## Volume per atom and Young's modulus of crystals of space group Fmmm

The table lists the volume per atom and Young's modulus of 11 crystals of space group Fmmm, calculated with SevenNet-l3i5 in SevenNet 0.13.0.

| crystal | volume per atom (Å³) | Young's modulus (GPa) |
|---|---|---|
| Ta3Mo2 | 17.3 | 89.48 |
| NbReB | 12.7 | 234.80 |
| Ca2ZnGe | 23.9 | 47.83 |
| CoNiB | 8.7 | 254.44 |
| Fe2PdPt5 | 14.8 | 121.95 |
| FePd2Pt | 14.6 | 138.07 |
| Ta2VSi6 | 14.1 | 211.53 |
| TaW6 | 16.4 | 214.13 |
| Al2Cl3F3 | 17.6 | 114.48 |
| Ti2VSi6 | 13.7 | 105.21 |
| Si6GeSnO16 | 8.8 | 393.29 |

- Crystals with a higher Young's modulus mostly have a smaller volume per atom.
- The trend is broken by TaW6 and Ti2VSi6. With 214.13 GPa, TaW6 has a higher Young's modulus than Ti2VSi6 with 105.21 GPa, but the volume per atom of TaW6 (16.4 Å³) is larger than that of Ti2VSi6 (13.7 Å³).
- The mean Young's modulus is 236.68 GPa for the 3 crystals that contain silicon and 151.90 GPa for all other crystals in the table.